## Electron affinity, ionisation energy and minimum direct gap computed for films that contain oxygen

Below are electron affinity, ionisation energy and minimum direct gap of 9 films that contain oxygen. All values were calculated in the unnamed plane-wave code with r2SCAN+D3(BJ)-ATM. All calculations used structures relaxed earlier with r2SCAN.

| crystal | crystal structure | film | electron affinity (eV) | ionisation energy (eV) | minimum direct gap (eV) |
|---|---|---|---|---|---|
| ZrHf3O8(100) | Cmmm | 6.8 Å | 3.18 | 7.7 | 4.56 |
| TiO2(11-20) | P6_222 | 9.5 Å | 4.16 | 7.6 | 3.40 |
| KNa2AsO4(100) | I-42m | 8.6 Å | 2.68 | 6.5 | 3.87 |
| LiNbO3(001) | C2/c | 19.6 Å | 3.28 | 6.5 | 3.20 |
| MgZn4O5(110) | I4/mmm | 6.4 Å | 3.41 | 5.1 | 2.30 |
| AlInCu2O4(10-10) | P-3m1 | 8.0 Å | 4.17 | 4.8 | 1.26 |
| ScIn2Cu3O6(010) | C2/m | 9.8 Å | 3.49 | 4.4 | 0.86 |
| LaYO3(10-10) | R32 | 5.2 Å | 1.50 | 4.2 | 2.71 |
| LiNbO2(11-20) | P6_3/mmc | 7.2 Å | 2.48 | 3.0 | 0.55 |

Crystals with a higher ionisation energy mostly have a larger minimum direct gap. The trend does not hold for AlInCu2O4(10-10) and LaYO3(10-10). AlInCu2O4(10-10) has the higher ionisation energy, 4.8 eV against 4.2 eV, but its minimum direct gap is smaller, 1.26 eV against 2.71 eV. At 4.56 eV, the minimum direct gap of ZrHf3O8(100) is the largest minimum direct gap in the table. At 0.55 eV, that of LiNbO2(11-20) is the smallest minimum direct gap.